Below are PBEsol values of mean nearest-neighbour distance, surface energy and work function for 14 films that contain vanadium, all calculated with the unnamed code.

| crystal | crystal structure | film | mean nearest-neighbour distance (Å) | surface energy (J/m²) | work function (eV) |
|---|---|---|---|---|---|
| VO2(101) | P4_2/mnm | 11.9 Å | 1.802 | 1.01 | 4.91 |
| VIr3(311) | Cu3Au type | 5.7 Å | 2.547 | 3.63 | 4.84 |
| VRu(110) | CsCl type | 4.2 Å | 2.465 | 2.57 | 4.74 |
| TaVO4(010) | Cmmm | 13.3 Å | 1.946 | 0.60 | 4.71 |
| VMoN2(10-10) | P-3m1 | 4.8 Å | 2.011 | 2.34 | 4.66 |
| V2CoRhGe2(100) | Pmn2_1 | 5.6 Å | 2.353 | 2.20 | 4.60 |
| VCoCu(010) | Imm2 | 10.5 Å | 2.434 | 3.10 | 4.59 |
| VInO3(001) | Pnma | 10.4 Å | 1.958 | 0.91 | 3.93 |
| V2AlC(10-10) | P6_3/mmc | 10.0 Å | 2.149 | 3.39 | 3.91 |
| V2N3(10-10) | P-3m1 | 4.8 Å | 1.657 | 2.27 | 3.89 |
| V5S4(101) | I4/m | 5.9 Å | 2.276 | 1.81 | 3.84 |
| V8Pt(101) | I4/mmm | 11.4 Å | 2.460 | 2.95 | 3.83 |
| CaVO3(100) | Pnma | 5.3 Å | 1.900 | 1.05 | 2.81 |
| Sr2VO4(001) | I4/mmm | 12.6 Å | 2.096 | 0.68 | 1.84 |

Values of surface energy range from 0.60 J/m² for TaVO4(010) to 3.63 J/m² for VIr3(311). A higher surface energy mostly goes with a larger mean nearest-neighbour distance, though not in every case.

V2N3(10-10) runs against this trend: its surface energy is higher than that of Sr2VO4(001) (2.27 J/m² against 0.68 J/m²), yet its mean nearest-neighbour distance is smaller (1.657 Å against 2.096 Å). VMoN2(10-10) and V5S4(101) likewise deviate from the trend. With 2.34 J/m², the surface energy of VMoN2(10-10) is higher than the 1.81 J/m² of V5S4(101), but the mean nearest-neighbour distance of VMoN2(10-10) is smaller: 2.011 Å against 2.276 Å. The mean surface energy is 0.85 J/m² among the 5 crystals that contain oxygen and 2.70 J/m² among the rest.